### Worked example: distance to the site's neighbours and substitution energy of lead-doped crystals that contain antimony

Using r2SCAN as implemented in VASP, the distance to the site's neighbours and substitution energy were calculated for 8 lead-doped crystals that contain antimony. The results are shown below.

| crystal | crystal structure | defect | mean distance to neighbours (Å) | substitution energy (eV) |
|---|---|---|---|---|
| Al4GaSb2As3 | Imm2 | Pb-doped, cell of 30 atoms | 2.83 | 1.738 |
| Al5InSb3As3 | P3m1 | Pb-doped, cell of 48 atoms | 2.77 | 1.495 |
| Al3GaSb3As | R3m | Pb-doped, cell of 32 atoms | 2.90 | 1.243 |
| InAlSb2 | R3m | Pb-doped, cell of 28 atoms | 3.00 | 1.025 |
| Ga2InBi2Sb | P3m1 | Pb-doped, cell of 24 atoms | 3.01 | 0.598 |
| BiSbS3 | – | Pb-doped, sheet, cell of 20 atoms | 2.95 | 0.295 |
| AuSb2 | Pa-3 | Pb-doped, cell of 24 atoms | 2.90 | 0.012 |
| AgSbTe2 | R-3m | Pb-doped, cell of 28 atoms | 3.16 | -0.202 |

Crystals with a larger distance to the site's neighbours mostly have a lower substitution energy. Not every pair follows this. Although Pb-doped InAlSb2 has a larger distance to the site's neighbours than Pb-doped AuSb2 (3.00 Å against 2.90 Å), its substitution energy is higher (1.025 eV against 0.012 eV).

The defect energies assume that atoms are exchanged with the pure elements, and the defects carry no charge.